Crystals of space group P2_1/c that contain oxygen: mean nearest-neighbour distance and formation energy

Below are 9 crystals of space group P2_1/c that contain oxygen with their mean nearest-neighbour distance and formation energy, all computed at the MACE-MPA-0 level using MACE 0.3.16.

| crystal | mean nearest-neighbour distance (Å) | formation energy (eV/atom) |
|---|---|---|
| La2YScO6 | 2.20 | −3.651 |
| La2MgZrO6 | 2.17 | −3.450 |
| NaLa2TaO6 | 2.11 | −3.255 |
| ScAl2GaO6 | 1.85 | −2.820 |
| HfGeO4 | 1.94 | −2.678 |
| La2Se2O | 2.66 | −2.639 |
| ZrGeO4 | 1.95 | −2.564 |
| TiGeO4 | 1.92 | −2.456 |
| Hg3Cl2O2 | 2.32 | −0.565 |

Comparing mean nearest-neighbour distance with formation energy across the table reveals no clear pattern. The highest formation energy in the table belongs to Hg3Cl2O2 (−0.565 eV/atom), the lowest to La2YScO6 (−3.651 eV/atom). Whether every one of these crystals can actually be made is not settled by such calculations. Some of them exist only on paper.